Computed volume per atom and band gap for crystals of space group Pnma that contain gallium

For 11 crystals of space group Pnma that contain gallium, the volume per atom and band gap were calculated with PBEsol using VASP, and the results are collected below.

```json
[
  {"crystal": "AlGa", "volume per atom (Å³)": 17.7, "band gap (eV)": 0.0},
  {"crystal": "GaIr", "volume per atom (Å³)": 14.7, "band gap (eV)": 0.0},
  {"crystal": "ThGa", "volume per atom (Å³)": 24.7, "band gap (eV)": 0.0},
  {"crystal": "ZrGa", "volume per atom (Å³)": 18.8, "band gap (eV)": 0.0},
  {"crystal": "NdGaO3", "volume per atom (Å³)": 11.4, "band gap (eV)": 0.4},
  {"crystal": "GaSnBO4", "volume per atom (Å³)": 12.1, "band gap (eV)": 2.9},
  {"crystal": "LaGaO3", "volume per atom (Å³)": 11.8, "band gap (eV)": 3.7},
  {"crystal": "GaPO4", "volume per atom (Å³)": 10.6, "band gap (eV)": 3.7},
  {"crystal": "BaGaBO4", "volume per atom (Å³)": 12.3, "band gap (eV)": 3.8},
  {"crystal": "YGaO3", "volume per atom (Å³)": 10.9, "band gap (eV)": 4.0},
  {"crystal": "ScGaO3", "volume per atom (Å³)": 10.0, "band gap (eV)": 4.3}
]
```

ThGa has the largest volume per atom (24.7 Å³) and ScGaO3 the smallest volume per atom (10.0 Å³). In most cases, the larger the band gap, the smaller the volume per atom. The trend does not hold for BaGaBO4 and NdGaO3, among others: BaGaBO4 has the larger band gap of the two (3.8 eV against 0.4 eV) but a larger volume per atom (12.3 Å³ against 11.4 Å³). The mean volume per atom is 11.3 Å³ among the 7 crystals that contain oxygen and 19.0 Å³ among the rest. Along ScGaO3 10.0 Å³, YGaO3 10.9 Å³, LaGaO3 11.8 Å³, where one element moves down its group, each step brings a rise in volume per atom. Measured band gaps are usually larger than those obtained with PBEsol.